## Elastic constant C44, elastic constant C11, Young's modulus and elastic constant C12 of crystals that contain copper

This data set contains 13 crystals that contain copper. For each, UPET with PET-MAD-S 1.6 provides the calculated elastic constant C44, elastic constant C11, Young's modulus and elastic constant C12.

```
crystal        structure  C44 (GPa)  C11 (GPa)  Young's modulus (GPa)  C12 (GPa)
Cu2AuAsTe4         P-42m       10.2         66                     31      48.40
Cu2BrCl             P3m1        8.6         69                     31      49.60
LiCdCu2         P6_3/mmc       20.7         82                     59      53.87
ZnCu2GeSe4           I-4       37.9         84                     71      50.95
CuH2              rutile       16.8        116                     85      53.36
Al2CdCu            P-3m1       13.5        136                     77      35.62
Al2Cu       antifluorite       75.6        169                    159      67.63
CuO          zinc blende       39.1        175                     48     167.28
Hf2AlCu          Heusler       52.0        176                     64      65.51
InCuO2              R-3m       17.7        177                    100      77.46
NiCu2O3         P4_2/mmc       18.2        243                     97      78.70
TiCu4Pt            F-43m       73.5        255                    190     111.22
Cu5Mo             P6_322       32.1        261                    140     149.12
```

A higher elastic constant C11 generally goes with a higher Young's modulus in this table. Compare CuO with ZnCu2GeSe4: CuO has a higher elastic constant C11 (175 GPa against 84 GPa), and still its Young's modulus is lower (48 GPa against 71 GPa). A further exception involves Hf2AlCu and CuH2. Hf2AlCu has the higher elastic constant C11 (176 GPa against 116 GPa), but its Young's modulus is lower (64 GPa against 85 GPa).